Calculations with PET-OMat-S in UPET supply the shear modulus and elastic constant C44 of 6 crystals of space group R3m, which the following table sets side by side.

<table>
<tr><th>crystal</th><th>shear modulus (GPa)</th><th>C44 (GPa)</th></tr>
<tr><td>SiSnC2</td><td>118.05</td><td>104.6</td></tr>
<tr><td>In2Ni3PBr</td><td>32.90</td><td>33.6</td></tr>
<tr><td>In7As6P</td><td>26.56</td><td>23.2</td></tr>
<tr><td>Cu5SeS4</td><td>13.30</td><td>13.5</td></tr>
<tr><td>FeCo2Pd2</td><td>27.34</td><td>12.9</td></tr>
<tr><td>ZnCd4Te4Se</td><td>14.42</td><td>12.6</td></tr>
</table>

No crystal here has a shear modulus above that of SiSnC2, 118.05 GPa, and none falls below that of Cu5SeS4, 13.30 GPa. Where the shear modulus is higher, the elastic constant C44 tends to be higher too. Compare FeCo2Pd2 with In7As6P. The shear modulus is higher for FeCo2Pd2, 27.34 GPa against 26.56 GPa, and still the elastic constant C44 of FeCo2Pd2 is lower: 12.9 GPa against 23.2 GPa.